Calculated Poisson's ratio, volume per atom and shear modulus of crystals that contain tin

Below are the Poisson's ratio, volume per atom and shear modulus of 6 crystals that contain tin. All values were calculated with PBEsol, using VASP.

```
crystal    structure  Poisson's ratio  volume per atom (Å³)  shear modulus (GPa)
Ba2NbSnO6      Fm-3m            0.298                14.739                   64
CaSnPb2       P4/mmm            0.307                27.846                   20
ZnSnTe2       P4/mmm            0.321                27.015                   21
NiAgSn2        P-3m1            0.329                19.313                   37
BaSnO3           R-3            0.335                16.191                   37
CdSnO2          I4mm            0.384                17.998                   21
```

The largest volume per atom belongs to CaSnPb2 (27.846 Å³), the smallest volume per atom to Ba2NbSnO6 (14.739 Å³). A higher shear modulus generally goes with a smaller volume per atom. NiAgSn2 and CdSnO2 run against this tendency. NiAgSn2 has the higher shear modulus, 37 GPa against 21 GPa, but its volume per atom, 19.313 Å³, is larger than the 17.998 Å³ of CdSnO2. Mean volume per atom: 16.309 Å³ for the 3 crystals that contain oxygen, 24.725 Å³ for the rest.